# Computed defect formation energy and maximum gap near the Fermi level of selected point defects in crystals that contain antimony

Below are the defect formation energy and maximum gap near the Fermi level of 10 point defects in crystals that contain antimony. The values are results of LDA calculations carried out with GPAW.

```
crystal	crystal structure	defect	defect formation energy (eV)	max. gap near the Fermi level (eV)
KMgSb	P4/nmm	Sb vacancy, cell of 23 atoms	3.28	0.6
GaBSbAs	R3m	Ga interstitial, cell of 29 atoms	3.19	0.5
TaSbO5	Pm	H interstitial, cell of 29 atoms	2.24	0.8
GaAlSb2	R3m	Sb-on-Ga antisite, cell of 28 atoms	1.63	0.3
BiSbTe3	–	Sb vacancy, sheet, cell of 19 atoms	1.54	0.5
Al2InSb2As	I-4m2	Sb-on-Al antisite, cell of 30 atoms	1.52	0.4
BiSb3Te6	–	Te-on-Sb antisite (site 1 of 3), sheet, cell of 20 atoms	0.92	0.2
SbAsTe2S	–	Sb-on-Te antisite (3-fold site), sheet, cell of 35 atoms	0.62	0.8
Sb2TeSe2	–	Se-on-Te antisite, sheet, cell of 35 atoms	-0.20	0.6
ScSnSbTe4	–	Sn-on-Sb antisite, sheet, cell of 28 atoms	-0.29	0.5
```

A clear trend of the maximum gap near the Fermi level with the defect formation energy is not found for these crystals. The highest defect formation energy in the table is that of the Sb vacancy in KMgSb, 3.28 eV, and the lowest is that of the Sn-on-Sb antisite in ScSnSbTe4, −0.29 eV. Of the crystals in the table, 5 contain tellurium. Their mean defect formation energy is 0.52 eV, while that of the others is 2.37 eV.

Only neutral defects are considered, with energies given for exchange of atoms with the pure elements.